This table covers 13 films with (110) faces. For each it gives work function and mean nearest-neighbour distance, as calculated with PBE using the unnamed plane-wave code.

| crystal | crystal structure | film | work function (eV) | mean nearest-neighbour distance (Å) |
|---|---|---|---|---|
| MnFeB8(110) | P2/m | 5.0 Å | 5.065 | 1.72 |
| Co2Cu(110) | – | 8 Å, Cu at the surface | 4.377 | 2.46 |
| HfC(110) | rock salt | 8.2 Å | 3.735 | 2.25 |
| CoNiSi2(110) | Pmm2 | 8.7 Å | 4.880 | 2.31 |
| Ga2SbN(110) | – | 9 Å, N at the surface | 4.648 | 2.20 |
| Fe3Si(110) | Fm-3m | 5.9 Å | 4.768 | 2.41 |
| ScTaCo2(110) | P4/mmm | 6.5 Å | 3.976 | 2.55 |
| ZnCdO2(110) | P4/mmm | 4.6 Å | 4.793 | 2.16 |
| Si2GeSn(110) | P4/mmm | 13.6 Å | 4.387 | 2.65 |
| SrZn2CdO4(110) | – | 9 Å, Sr at the surface | 2.486 | 2.18 |
| NiPt(110) | P4/mmm | 7.7 Å | 5.258 | 2.59 |
| TaVC2(110) | P4/mmm | 10.9 Å | 3.863 | 2.10 |
| TiTaAl8(110) | P2/m | 5.1 Å | 4.267 | 2.61 |

The mean nearest-neighbour distance is largest for Si2GeSn(110) (2.65 Å) and smallest for MnFeB8(110) (1.72 Å). The mean nearest-neighbour distance does not follow the work function in any clear way.